All of the numbers in the following table come from calculations with r2SCAN, run in the unnamed code. They give the refractive index and density of 7 crystals that contain oxygen.

```json
[
  {"crystal": "YV2InO8", "structure": "I-4", "long-wavelength refractive index": 2.23, "density (g/cm³)": 5.28},
  {"crystal": "ZrO2", "structure": "Pbcn", "long-wavelength refractive index": 2.17, "density (g/cm³)": 5.48},
  {"crystal": "SrSnO3", "structure": "Imma", "long-wavelength refractive index": 1.99, "density (g/cm³)": 6.37},
  {"crystal": "MgZnO2", "structure": "C2/m", "long-wavelength refractive index": 1.96, "density (g/cm³)": 5.31},
  {"crystal": "CuCNO", "structure": "P6_3mc", "long-wavelength refractive index": 1.95, "density (g/cm³)": 3.59},
  {"crystal": "BaCaO4", "structure": "Cmmm", "long-wavelength refractive index": 1.82, "density (g/cm³)": 4.58},
  {"crystal": "GeO2", "structure": "Fd-3m", "long-wavelength refractive index": 1.50, "density (g/cm³)": 2.80}
]
```

If we sort the table by refractive index, YV2InO8 comes out on top with 2.23, and GeO2 sits at the bottom with 1.50. There is a clear trend between the density and the refractive index. On the whole, the crystals with a higher density also show a higher refractive index. The comparison of SrSnO3 with YV2InO8 goes against the trend. Although SrSnO3 has the higher density of the two, 6.37 g/cm³ rather than 5.28 g/cm³, its refractive index is lower: 1.99 against 2.23.